The table below lists the band gaps of 14 crystals that contain lanthanum, as calculated with revTPSS in VASP 6.6.1. The calculations were performed on structures previously relaxed with PBE. No calculation is needed for the mean atomic mass, which is determined by the formula of each crystal.

| crystal | structure | band gap (eV) | mean atomic mass (u) |
|---|---|---|---|
| LaAl2P | P6_222 | 0.000 | 56.0 |
| LaAl2Co | Cmmm | 0.000 | 63.0 |
| LaTiO3 | cubic perovskite | 0.000 | 47.0 |
| LaPd2As2 | I4/mmm | 0.000 | 100.3 |
| LaRu2SbO6 | R3 | 0.000 | 55.9 |
| LaFe2BiO6 | R3 | 1.134 | 55.6 |
| RbKLa2Te4 | C2/m | 1.743 | 114.1 |
| KLaTi2O6 | P4/mmm | 1.896 | 37.0 |
| RbKLa2Se4 | C2/m | 2.384 | 89.8 |
| LaLuO3 | cubic perovskite | 2.384 | 72.4 |
| La2HfPbO6 | R-3 | 2.552 | 76.0 |
| LaY2NbO7 | Cmcm | 3.092 | 47.4 |
| LaGaO3 | R-3c | 3.454 | 51.3 |
| LaAlO3 | I4/mcm | 3.496 | 42.8 |

If the crystals are sorted by mean atomic mass, the values of band gap show no recognisable trend. With mean atomic mass values of 47.0 u and 47.4 u, LaTiO3 and LaY2NbO7 are nearly matched, but the band gap of LaTiO3 (0.000 eV) differs clearly from that of LaY2NbO7 (3.092 eV).